# Table of minimum direct gaps: crystals of space group Cm

For 8 crystals of space group Cm, the minimum direct gaps were calculated with revPBE+D3(BJ), using Quantum ESPRESSO 7.5. The values are collected below. The crystal structures were relaxed beforehand with PBEsol, a different method from the one used for these values. The column for mean atomic mass is taken from the formula alone.

| crystal | mean atomic mass (u) | minimum direct gap (eV) |
|---|---|---|
| Mg2SiGeO6 | 24.5 | 3.6 |
| Zn2Al3GaO8 | 29.2 | 2.5 |
| Al2Ga3BN6 | 29.8 | 3.1 |
| Zn2Al3InO8 | 32.5 | 1.6 |
| AlIn5N6 | 57.1 | 0.3 |
| Zn2SeS | 60.4 | 1.8 |
| In4N3Cl3 | 60.8 | 0.5 |
| Al5In3Sb4As2P2 | 73.6 | 0.5 |

Sorting by mean atomic mass roughly sorts by minimum direct gap as well, but in the opposite direction. This does not hold for In4N3Cl3 against AlIn5N6. With 60.8 u its mean atomic mass is higher than the 57.1 u of AlIn5N6, but its minimum direct gap is larger: 0.5 eV compared with 0.3 eV. The mean minimum direct gap is 0.7 eV for the 4 crystals that contain indium and 2.8 eV for those that do not.